Sheets that contain selenium and their band gap, electron affinity and ionisation energy

Here we collect 10 sheets that contain selenium. For each one the table gives the band gap, electron affinity and ionisation energy, calculated with vdW-DF-cx using VASP. Structure relaxation was done beforehand, using PBE+D3(BJ).

```
crystal,form,band gap (eV),electron affinity (eV),ionisation energy (eV)
SnSe2,3 layers,0.59,5.40,6.0
In2SeS,2 layers,1.18,4.70,5.9
GeSn2Se6,2 layers,0.23,5.63,5.9
GeAsSe,3 layers,1.54,4.09,5.6
ZrHf2Se6,2 layers,0.32,5.24,5.6
Mo2Se3S,2 layers,1.15,4.36,5.5
Al2TeSe,2 layers,1.42,4.01,5.4
WMoSe4,single layer,1.52,3.80,5.3
WSe2,2 layers,1.24,3.83,5.1
PtSe2,2 layers,0.19,4.73,4.9
```

The largest electron affinity in the table belongs to GeSn2Se6 (5.63 eV). The smallest electron affinity belongs to WMoSe4 (3.80 eV). If you compare pairs of crystals, the one with the larger electron affinity mostly has the smaller band gap. An example that breaks the pattern: SnSe2 (electron affinity 5.40 eV, band gap 0.59 eV) and PtSe2 (electron affinity 4.73 eV, band gap 0.19 eV). Although the electron affinity of SnSe2 is larger, its band gap is larger. A further counterexample: GeAsSe has a larger electron affinity than WSe2 (4.09 eV and 3.83 eV), yet the band gap of GeAsSe is larger, at 1.54 eV against 1.24 eV for WSe2. In2SeS and PtSe2 have nearly the same electron affinity (4.70 eV and 4.73 eV), but their band gap differs clearly: 1.18 eV against 0.19 eV.